Band gaps for a set of crystals of space group R3m

The table lists band gaps for 14 crystals of space group R3m, calculated with LDA in PySCF. All crystal structures had been relaxed with rev-vdW-DF2 before these calculations. The mean atomic mass is given by the formula rather than calculated.

```
crystal     mean atomic mass (u)  band gap (eV)
CdSnSeS                    85.54          0.475
GePbAs2                   107.42          0.000
Ge3SnSe3S                  75.70          0.333
B2SeC                      28.15          0.506
InSnSbTe4                 123.67          0.000
GeS                        52.34          0.454
Bi2Te2Se                  150.43          0.309
BiSb3S6                    76.66          0.229
HgSnS2                     95.86          0.273
GeSb2Te3Se                111.13          0.261
WTeS                      114.50          0.429
GeBiSbSe4                 102.75          0.291
GePbBi2                   174.45          0.000
GeSe                       75.80          0.437
```

- Crystals with a larger band gap tend to have a lower mean atomic mass.
- An exception: WTeS has a larger band gap than BiSb3S6 (0.429 eV against 0.229 eV), yet its mean atomic mass is higher (114.50 u against 76.66 u).
- Averaged over the 7 crystals that contain selenium, the band gap is 0.373 eV, against 0.198 eV for the rest.